### Crystals of two elements: elastic constant C12, longitudinal speed of sound and elastic constant C33

Calculations with MACE-MPA-0 in MACE provide the elastic constant C12, longitudinal speed of sound and elastic constant C33 of 12 crystals of two elements, which are given in the table below.

| crystal | structure | C12 (GPa) | longitudinal speed of sound (km/s) | C33 (GPa) |
|---|---|---|---|---|
| GeS | R3m | 32.67 | 4.191 | 43.60 |
| GaSb | wurtzite | 35.66 | 3.986 | 103.66 |
| In3Au2 | P-3m1 | 44.96 | 2.311 | 46.32 |
| ThAl3 | P6_3/mmc | 75.74 | 5.003 | 163.88 |
| Zr3C | P6_322 | 88.13 | 5.109 | 202.24 |
| CoPt | P4/mmm | 111.00 | 4.979 | 307.79 |
| Ni3Ag2 | R-3m | 112.60 | 4.553 | 212.20 |
| CuPd3 | I4/mmm | 137.38 | 4.425 | 185.15 |
| Co7Ni2 | P-31m | 137.98 | 6.288 | 393.58 |
| CoNi2 | CdI2 type | 143.46 | 6.238 | 386.70 |
| Mn3Co5 | P3m1 | 153.72 | 5.646 | 319.29 |
| Cu5Mo | R-3c | 155.66 | 5.003 | 241.82 |

- Co7Ni2 shows the highest longitudinal speed of sound in the table (6.288 km/s), while the lowest belongs to In3Au2 (2.311 km/s).
- In general, a higher longitudinal speed of sound goes together with a higher elastic constant C33.
- Compare Zr3C with CoPt. The longitudinal speed of sound is higher for Zr3C (5.109 km/s, against 4.979 km/s), while the elastic constant C33 of Zr3C is lower (202.24 GPa, against 307.79 GPa).